# Calculated values of net spin moment per atom and mean nearest-neighbour distance for crystals that contain silicon

I ran PBE calculations in Quantum ESPRESSO for 7 crystals that contain silicon, and the table gives the net spin moment per atom and mean nearest-neighbour distance that came out of them. The mean atomic mass is given by the formula and does not depend on the calculations.

```
crystal        structure  mean atomic mass (u)  net moment per atom (μB)  mean nearest-neighbour distance (Å)
Ba2CrSi2O8          P4bm                 39.29                       0.2                                1.797
Ni4SiGeO8          F-43m                 33.11                       0.6                                1.829
CrSi         zinc blende                 40.04                       1.0                                2.370
VCo2Si           Heusler                 49.22                       0.7                                2.455
Fe12Pt2SiGe       I4/mmm                 72.56                       1.8                                2.522
La2MnCoSi2         P-4m2                 74.64                       0.2                                2.584
VOs2Si           Heusler                114.87                       0.2                                2.588
```

I find the largest mean nearest-neighbour distance for VOs2Si, 2.588 Å, and the smallest for Ba2CrSi2O8, 1.797 Å. On the whole, the mean atomic mass is higher where the mean nearest-neighbour distance is larger, though not in every case. Compare Ni4SiGeO8 with Ba2CrSi2O8. Although Ni4SiGeO8 has the larger mean nearest-neighbour distance, 1.829 Å against 1.797 Å, its mean atomic mass of 33.11 u is lower than that of Ba2CrSi2O8, 39.29 u.